**Density, mean nearest-neighbour distance and formation energy for a set of crystals that contain gallium**

The table lists the density, mean nearest-neighbour distance and formation energy of 7 crystals that contain gallium. All values were calculated with LDA in VASP.

| crystal | structure | density (g/cm³) | mean nearest-neighbour distance (Å) | formation energy (eV/atom) |
|---|---|---|---|---|
| AlGa3Sb4 | R3m | 5.35 | 2.63 | -0.1249 |
| GaIn3As4 | R3m | 5.67 | 2.54 | -0.2103 |
| GaIn5As5P | Pm | 5.57 | 2.53 | -0.2158 |
| Ga2AsP | R3m | 4.89 | 2.37 | -0.3535 |
| Mg3GaN | Pm-3m | 3.49 | 2.28 | -0.5350 |
| GaInN2 | P3m1 | 6.75 | 1.99 | -0.4254 |
| AlGa4N5 | R3m | 5.71 | 1.91 | -0.9863 |

In most cases, a larger mean nearest-neighbour distance goes with a higher formation energy. Compare Mg3GaN with GaInN2. The mean nearest-neighbour distance of Mg3GaN is larger, at 2.28 Å against 1.99 Å. But its formation energy is lower, at -0.5350 eV/atom against -0.4254 eV/atom. For mean nearest-neighbour distance, AlGa3Sb4 stands at the top with 2.63 Å. AlGa4N5 stands at the bottom with 1.91 Å.